The table below gives calculated band gap and ionisation energy for 10 films that contain gallium, obtained with PBEsol as implemented in VASP 6.6.1.

| crystal | crystal structure | film | band gap (eV) | ionisation energy (eV) |
|---|---|---|---|---|
| Sc2Al5Ga3N10(11-20) | – | 8 Å, Sc at the surface | 2.318 | 4.396 |
| GaB2N3(100) | Imm2 | 6.8 Å | 2.015 | 5.774 |
| GaInAs2(100) | Pmn2_1 | 4.2 Å | 1.526 | 5.207 |
| GaAlN2(110) | P4/mmm | 4.1 Å | 1.114 | 4.477 |
| AlGa2SbP2(11-20) | P3m1 | 8.0 Å | 0.839 | 5.038 |
| Al2GaSb3(11-20) | – | 9 Å, Sb at the surface | 0.606 | 4.772 |
| Al3Ga2Sb5(100) | Imm2 | 8.7 Å | 0.603 | 4.743 |
| GaIn2N3(11-20) | P3m1 | 5.1 Å | 0.573 | 5.151 |
| Ga3Sb2P(010) | Imm2 | 18.7 Å | 0.226 | 4.506 |
| Al2Ga3As5(11-20) | R3m | 6.0 Å | 0.156 | 5.154 |

The values of band gap span from 0.156 eV (Al2Ga3As5(11-20)) up to 2.318 eV (Sc2Al5Ga3N10(11-20)). No consistent link between ionisation energy and band gap is apparent in these data.